For each of 6 crystals of space group P4/mmm, the table gives the band gap and maximum zone-centre phonon frequency without LO shift as calculated with PBEsol in VASP 6.6.1. These results say nothing about whether every crystal listed can be made, and some of them exist only on paper.

| crystal | band gap (eV) | max. phonon at Γ, no LO shift (cm⁻¹) |
|---|---|---|
| ScTaPb2O6 | 1.97 | 762 |
| Sr2ZrPbO6 | 0.76 | 749 |
| SrZrSeO2 | 1.80 | 402 |
| Ta2Al5Rh | 0.00 | 344 |
| Sc2ZnSi | 0.00 | 278 |
| Cd7Sb | 0.00 | 119 |

ScTaPb2O6 (762 cm⁻¹) and Sr2ZrPbO6 (749 cm⁻¹) differ little in maximum zone-centre phonon frequency without LO shift. Their band gap, however, is 1.97 eV and 0.76 eV respectively. As a tendency, a higher maximum zone-centre phonon frequency without LO shift goes with a larger band gap.

Compare Sr2ZrPbO6 with SrZrSeO2: the maximum zone-centre phonon frequency without LO shift is 749 cm⁻¹ against 402 cm⁻¹, so higher for Sr2ZrPbO6, while the band gap of Sr2ZrPbO6 is smaller, 0.76 eV against 1.80 eV. Crystals that contain oxygen (3 in the table) average 1.51 eV in band gap, and the rest 0.00 eV.